The minimum direct gap, density, formation energy and volume per atom of 14 crystals of three elements are given in the table below. None of these values is measured: each was calculated with PBEsol in VASP.

| crystal | minimum direct gap (eV) | density (g/cm³) | formation energy (eV/atom) | volume per atom (Å³) |
|---|---|---|---|---|
| CsScF4 (I-4m2) | 6.6 | 3.465 | -3.46 | 20.3 |
| Ge3Sn3N8 (Imm2) | 0.5 | 7.007 | 0.02 | 11.6 |
| K2PbF4 (I4/mmm) | 3.5 | 3.916 | -2.48 | 21.9 |
| LaSb3O9 (C222_1) | 1.6 | 4.715 | -1.58 | 17.6 |
| LaAlO3 (Cmcm) | 4.4 | 4.893 | -3.37 | 14.5 |
| Ba3Zr2O7 (I4/mmm) | 3.2 | 6.139 | -3.27 | 15.9 |
| ScInO3 (R-3c) | 1.9 | 5.629 | -2.51 | 12.3 |
| Cd2SeS (Pmn2_1) | 0.7 | 5.268 | -0.58 | 26.5 |
| K4ZnP2 (R-3m) | 1.1 | 2.021 | -0.38 | 33.3 |
| Mg2HgO3 (P-3m1) | 1.1 | 7.515 | -1.89 | 10.9 |
| NaCuBr2 (R-3m) | 1.2 | 4.715 | -0.90 | 21.7 |
| Na3AgO3 (P4_2/mnm) | 1.5 | 3.713 | -1.05 | 14.4 |
| NaLi2S3 (Amm2) | 1.5 | 1.998 | -0.88 | 18.4 |
| LiTaF3 (R-3) | 0.4 | 7.707 | -2.44 | 10.6 |

Crystals whose density is higher mostly turn out to have a smaller volume per atom. One exception concerns Cd2SeS and Na3AgO3. The density is higher for Cd2SeS (5.268 g/cm³) than for Na3AgO3 (3.713 g/cm³), while the volume per atom of Cd2SeS, at 26.5 Å³, is larger than that of Na3AgO3, at 14.4 Å³. Because density is the mean atomic mass divided by the volume per atom, the greater density of Cd2SeS follows from its heavier atoms (84.0 u, against 32.1 u for Na3AgO3), which outweigh its larger volume per atom. A further exception is found with K2PbF4 and NaLi2S3. Here K2PbF4 has the higher density (3.916 g/cm³ against 1.998 g/cm³), yet its volume per atom is larger than that of NaLi2S3 (21.9 Å³ against 18.4 Å³). The higher density of K2PbF4 compared with NaLi2S3, despite its larger volume per atom, is explained by its heavier atoms: the mean atomic mass is 51.6 u for K2PbF4 and 22.2 u for NaLi2S3. Since density is mean atomic mass over volume per atom, the heavier atoms more than make up for the extra space. The 6 crystals that contain oxygen have a mean volume per atom of 14.3 Å³, whereas the others have a mean of 20.5 Å³.